**Calculated mean nearest-neighbour distance and density for crystals that contain lanthanum**

The table lists the mean nearest-neighbour distance and density of 16 crystals that contain lanthanum, all calculated with rSCAN in VASP 6.6.1.

| crystal | structure | mean nearest-neighbour distance (Å) | density (g/cm³) |
|---|---|---|---|
| LaAl6 | P4/nbm | 2.6749 | 3.47 |
| NaLaZr2O6 | Fm-3m | 2.2276 | 5.25 |
| Ba2LaSbO6 | R-3 | 2.1877 | 6.53 |
| LaAl2 | cubic Laves | 3.0387 | 4.77 |
| LaFeGe3 | I4mm | 2.4625 | 7.32 |
| LaIn6 | P4/nbm | 2.9448 | 7.17 |
| NaLaTi2Se6 | Amm2 | 2.5353 | 4.78 |
| LaAg | CsCl type | 3.3027 | 7.39 |
| LaH2 | fluorite | 2.4495 | 5.17 |
| NaLaSn2O6 | Fm-3m | 2.1801 | 6.30 |
| LaLuN2 | P4/mmm | 2.5194 | 8.86 |
| LaPtSn | P-62m | 2.9560 | 10.50 |
| LaNi2Si2 | I4/mmm | 2.4992 | 6.41 |
| LaSnPb2 | P4/mmm | 3.4640 | 9.49 |
| La2Au2GeSn | P3m1 | 2.8738 | 9.47 |
| LaRe2SiC | Cmcm | 2.2388 | 11.16 |

The mean nearest-neighbour distance ranges from 2.1801 Å for NaLaSn2O6 to 3.4640 Å for LaSnPb2. Here the mean nearest-neighbour distance gives no clear guide to the density. Compare NaLaZr2O6 and LaRe2SiC. Their mean nearest-neighbour distance nearly matches (2.2276 Å, 2.2388 Å), while the density clearly differs (5.25 g/cm³, 11.16 g/cm³).